Crystals of space group Pmm2 that contain antimony: density of states near the Fermi level and density

Below are the density of states near the Fermi level and density of 13 crystals of space group Pmm2 that contain antimony. All values were calculated with PBEsol in VASP. These calculations do not show whether all of these crystals can be made, and some of them exist only on paper.

| crystal | DOS within 0.2 eV of the Fermi level (states/eV per atom) | density (g/cm³) |
|---|---|---|
| Ga2Sb2P3Cl3 | 0.302 | 4.3 |
| Al2InBSb4 | 0.037 | 5.1 |
| AlB3Sb2N2 | 0.201 | 5.1 |
| AlInSbN | 0.289 | 5.6 |
| GaSb3As3P | 0.234 | 6.1 |
| GaBiSbP | 0.380 | 6.7 |
| In3Ag3SnSb | 0.370 | 8.2 |
| Al2Ni6BiSb | 0.544 | 8.4 |
| GaCu6Sb | 0.269 | 9.1 |
| Hg3SbP | 0.348 | 9.3 |
| In2Ni3Pd3Sb2 | 0.512 | 9.5 |
| Ni3Cu3Sb2 | 0.523 | 9.6 |
| Ni6Ag2BiSb | 0.745 | 9.9 |

Among these crystals, the density is highest for Ni6Ag2BiSb (9.9 g/cm³) and lowest for Ga2Sb2P3Cl3 (4.3 g/cm³). Crystals with a higher density mostly have a higher density of states near the Fermi level as well. The tendency does not hold for GaSb3As3P and Ga2Sb2P3Cl3. Although the density of GaSb3As3P is higher (6.1 g/cm³ against 4.3 g/cm³), its density of states near the Fermi level is lower (0.234 states/eV per atom against 0.302 states/eV per atom). Another exception is found for GaCu6Sb. With 9.1 g/cm³, its density is higher than the 6.7 g/cm³ of GaBiSbP, but its density of states near the Fermi level (0.269 states/eV per atom) is lower than that of GaBiSbP (0.380 states/eV per atom). On average, the density is 9.3 g/cm³ for the 4 crystals that contain nickel and 6.6 g/cm³ for the rest.